For 17 crystals of space group Cmmm we tabulate the formation energy, maximum zone-centre phonon frequency without LO shift and minimum optical phonon frequency. These are computed results, obtained with PET-OMat-S using UPET 0.3.1.

```json
[
  {"crystal": "AgW", "formation energy (eV/atom)": 0.652, "max. phonon at Γ, no LO shift (cm⁻¹)": 169, "min. optical phonon at Γ (cm⁻¹)": -57},
  {"crystal": "Ag3Ru", "formation energy (eV/atom)": 0.344, "max. phonon at Γ, no LO shift (cm⁻¹)": 183, "min. optical phonon at Γ (cm⁻¹)": -59},
  {"crystal": "TaW3", "formation energy (eV/atom)": -0.055, "max. phonon at Γ, no LO shift (cm⁻¹)": 206, "min. optical phonon at Γ (cm⁻¹)": 92},
  {"crystal": "CuRu", "formation energy (eV/atom)": 0.393, "max. phonon at Γ, no LO shift (cm⁻¹)": 242, "min. optical phonon at Γ (cm⁻¹)": -91},
  {"crystal": "Cu3Ir", "formation energy (eV/atom)": 0.121, "max. phonon at Γ, no LO shift (cm⁻¹)": 244, "min. optical phonon at Γ (cm⁻¹)": -73},
  {"crystal": "CaCd2S3", "formation energy (eV/atom)": -0.780, "max. phonon at Γ, no LO shift (cm⁻¹)": 311, "min. optical phonon at Γ (cm⁻¹)": -112},
  {"crystal": "MnCr5", "formation energy (eV/atom)": 0.007, "max. phonon at Γ, no LO shift (cm⁻¹)": 314, "min. optical phonon at Γ (cm⁻¹)": 115},
  {"crystal": "Y2AlGaPt8", "formation energy (eV/atom)": -0.928, "max. phonon at Γ, no LO shift (cm⁻¹)": 340, "min. optical phonon at Γ (cm⁻¹)": 27},
  {"crystal": "Ni3PdSi8", "formation energy (eV/atom)": -0.298, "max. phonon at Γ, no LO shift (cm⁻¹)": 361, "min. optical phonon at Γ (cm⁻¹)": 56},
  {"crystal": "Al6NiRh2Ru3", "formation energy (eV/atom)": -0.816, "max. phonon at Γ, no LO shift (cm⁻¹)": 364, "min. optical phonon at Γ (cm⁻¹)": 118},
  {"crystal": "Al2GaCo2Pt", "formation energy (eV/atom)": -0.558, "max. phonon at Γ, no LO shift (cm⁻¹)": 366, "min. optical phonon at Γ (cm⁻¹)": 119},
  {"crystal": "V2S5", "formation energy (eV/atom)": -0.395, "max. phonon at Γ, no LO shift (cm⁻¹)": 381, "min. optical phonon at Γ (cm⁻¹)": -145},
  {"crystal": "Al4CuIr", "formation energy (eV/atom)": -0.353, "max. phonon at Γ, no LO shift (cm⁻¹)": 388, "min. optical phonon at Γ (cm⁻¹)": -147},
  {"crystal": "NbMoS4", "formation energy (eV/atom)": -0.658, "max. phonon at Γ, no LO shift (cm⁻¹)": 441, "min. optical phonon at Γ (cm⁻¹)": 42},
  {"crystal": "Zr3HfN4", "formation energy (eV/atom)": -1.820, "max. phonon at Γ, no LO shift (cm⁻¹)": 491, "min. optical phonon at Γ (cm⁻¹)": 123},
  {"crystal": "Zr3Nb2WN6", "formation energy (eV/atom)": -1.179, "max. phonon at Γ, no LO shift (cm⁻¹)": 538, "min. optical phonon at Γ (cm⁻¹)": -189},
  {"crystal": "NbV3C4", "formation energy (eV/atom)": -0.439, "max. phonon at Γ, no LO shift (cm⁻¹)": 742, "min. optical phonon at Γ (cm⁻¹)": 77}
]
```

The maximum zone-centre phonon frequency without LO shift ranges from 169 cm⁻¹ for AgW up to 742 cm⁻¹ for NbV3C4. There is a tendency, rather than a strict rule, for a higher formation energy to accompany a lower maximum zone-centre phonon frequency without LO shift. The trend does not hold for Al4CuIr and CaCd2S3. Although the formation energy of Al4CuIr is higher (-0.353 eV/atom against -0.780 eV/atom), its maximum zone-centre phonon frequency without LO shift of 388 cm⁻¹ is higher than the 311 cm⁻¹ of CaCd2S3. Another counter-example is given by NbV3C4 and Y2AlGaPt8. Although NbV3C4 has a higher formation energy (-0.439 eV/atom, against -0.928 eV/atom for Y2AlGaPt8), its maximum zone-centre phonon frequency without LO shift of 742 cm⁻¹ is higher than the 340 cm⁻¹ found for Y2AlGaPt8. The 3 crystals that contain niobium have a mean maximum zone-centre phonon frequency without LO shift of 574 cm⁻¹, the others a mean of 311 cm⁻¹.

Imaginary frequencies are written as negative numbers in this table. Such a frequency indicates that the structure, as set up here, is not stable.